We calculated the maximum shift of a host atom, defect formation energy and density of states near the Fermi level for 12 hydrogen interstitials in crystals that contain nitrogen with r2SCAN in VASP, and the results are listed below.

| crystal | crystal structure | defect | max. shift of a host atom (Å) | defect formation energy (eV) | DOS within 0.4 eV of the Fermi level (states/eV per atom) |
|---|---|---|---|---|---|
| MgRuN2 | R3m | H interstitial, cell of 29 atoms | 0.24 | -0.499 | 0.4 |
| ZrMoN2 | P-6m2 | H interstitial, cell of 33 atoms | 0.08 | 0.457 | 0.4 |
| Zr2TaC2N | I4/mmm | H interstitial, cell of 31 atoms | 0.08 | 1.382 | 0.3 |
| Zr2Hf3N5 | R-3m | H interstitial, cell of 31 atoms | 0.17 | 1.222 | 0.3 |
| AlIn2As2N | Imm2 | H interstitial, cell of 31 atoms | 0.74 | 0.104 | 0.1 |
| CaN2 | I4/mmm | H interstitial, cell of 25 atoms | 0.16 | 0.836 | 0.4 |
| TaWN2 | Pmm2 | H interstitial, cell of 33 atoms | 0.11 | 1.838 | 0.4 |
| HfWCN | P3m1 | H interstitial, cell of 37 atoms | 0.06 | -0.473 | 0.3 |
| Hf4CN3 | Pm-3m | H interstitial, cell of 33 atoms | 0.14 | 1.657 | 0.3 |
| ZrHf4N5 | C2/m | H interstitial, cell of 31 atoms | 0.12 | 1.255 | 0.3 |
| Ta2N | P-31m | H interstitial, cell of 28 atoms | 0.02 | 0.312 | 0.4 |
| TiN | rock salt | H interstitial, cell of 33 atoms | 0.12 | 2.466 | 0.4 |

Of all the crystals in the table, the H interstitial in TiN has the highest defect formation energy, 2.466 eV, and the H interstitial in MgRuN2 has the lowest, -0.499 eV. The defect formation energy does not follow the maximum shift of a host atom in any clear way for these crystals.

The defect energies are for neutral defects, with atoms exchanged with the pure elements.